Calculations with VASP 6.6.1 at the PBEsol level have now been completed for 10 crystals of space group P-6, and the table gives their lattice parameter c and transverse speed of sound.

| crystal | c (Å) | transverse speed of sound (km/s) |
|---|---|---|
| Pd6SiGe2 | 3.452 | 2.14 |
| BaSr2Cl6 | 4.402 | 2.17 |
| LaYCl6 | 4.156 | 2.33 |
| Ca3Ag3BiP2 | 4.289 | 2.45 |
| Ca3Ag3SbP2 | 4.261 | 2.69 |
| Ca3Ag3AsP2 | 4.178 | 2.89 |
| Ta2WN3 | 2.889 | 3.10 |
| Ta2MoN3 | 2.883 | 3.34 |
| Ta2VN3 | 2.819 | 3.86 |
| Ta2NbN3 | 2.896 | 3.93 |

For transverse speed of sound, the range runs from 2.14 km/s for Pd6SiGe2 up to 3.93 km/s for Ta2NbN3. Where the lattice parameter c is larger, the transverse speed of sound is usually lower. Against this trend, Ca3Ag3BiP2 has a larger lattice parameter c than Pd6SiGe2 (4.289 Å and 3.452 Å), but its transverse speed of sound of 2.45 km/s is higher than the 2.14 km/s of Pd6SiGe2. Although Ta2WN3 and Ta2NbN3 have nearly the same lattice parameter c (2.889 Å and 2.896 Å), their transverse speeds of sound differ clearly, at 3.10 km/s and 3.93 km/s. For the rest of the table the mean transverse speed of sound is 2.45 km/s, whereas the 4 crystals that contain nitrogen average 3.56 km/s. For Ca3Ag3AsP2 2.89 km/s, Ca3Ag3SbP2 2.69 km/s, Ca3Ag3BiP2 2.45 km/s, the transverse speed of sound decreases steadily as one element moves down its group.